**A table of mean nearest-neighbour distance and work function for films that contain calcium**

We calculated the mean nearest-neighbour distance and work function of 9 films that contain calcium with PBE, using GPAW, and collected the results in the table below.

```
crystal,crystal structure,film,mean nearest-neighbour distance (Å),work function (eV)
Ca2P(11-20),R-3m,6.2 Å,2.75,2.8
SrCaCdPd(010),–,"8 Å, Sr at the surface",2.88,2.7
CaGa2C2(110),P2/m,7.7 Å,2.07,3.7
CaGa2(11-20),P6/mmm,4.3 Å,2.76,3.4
Ca2Li(110),–,"7 Å, Ca at the surface",2.98,3.6
CaCo2Ge2(101),I4/mmm,7.4 Å,2.37,4.3
CaCo2P2(100),I4/mmm,3.9 Å,2.23,4.5
BaCa2Si3(100),–,"8 Å, Ca at the surface",2.83,3.5
CaAl2Ge2(11-20),P-3m1,6.3 Å,2.64,4.0
```

Ca2Li(110) has the largest mean nearest-neighbour distance in the table, at 2.98 Å. CaGa2C2(110) has the smallest mean nearest-neighbour distance, at 2.07 Å. Where the mean nearest-neighbour distance is larger, the work function is usually smaller. Ca2Li(110) and Ca2P(11-20) go against this. Ca2Li(110) has the larger mean nearest-neighbour distance (2.98 Å against 2.75 Å), yet its work function is larger (3.6 eV against 2.8 eV).